The following data cover 6 crystals of space group C2. For each, the table gives the band gap, lattice parameter c and effective electron mass, calculated with PBEsol in the unnamed code. Band gaps calculated with PBEsol are usually smaller than measured ones.

\begin{tabular}{lrrr}
\hline
crystal & band gap (eV) & c (Å) & electron mass (mₑ) \\
\hline
Zn2Si2SbAs3 & 0.62 & 5.7135 & 0.084 \\
Ag2BiSbO4 & 0.82 & 5.6057 & 0.754 \\
Na2BiSbO4 & 1.03 & 5.7444 & 0.385 \\
K2BiSbO4 & 1.65 & 5.8034 & 0.632 \\
KInP2S7 & 2.05 & 6.3277 & 1.291 \\
Cs2BiSbO4 & 2.26 & 5.7873 & 0.880 \\
\hline
\end{tabular}

The largest effective electron mass in the table belongs to KInP2S7 (1.291 mₑ). The smallest effective electron mass belongs to Zn2Si2SbAs3 (0.084 mₑ). The effective electron mass and the band gap tend to go together here. Where the effective electron mass is larger, the band gap is mostly larger as well. Ag2BiSbO4 and Na2BiSbO4 show an exception. The effective electron mass is larger for Ag2BiSbO4 (0.754 mₑ, against 0.385 mₑ for Na2BiSbO4), yet the band gap of Ag2BiSbO4 is smaller: 0.82 eV against 1.03 eV.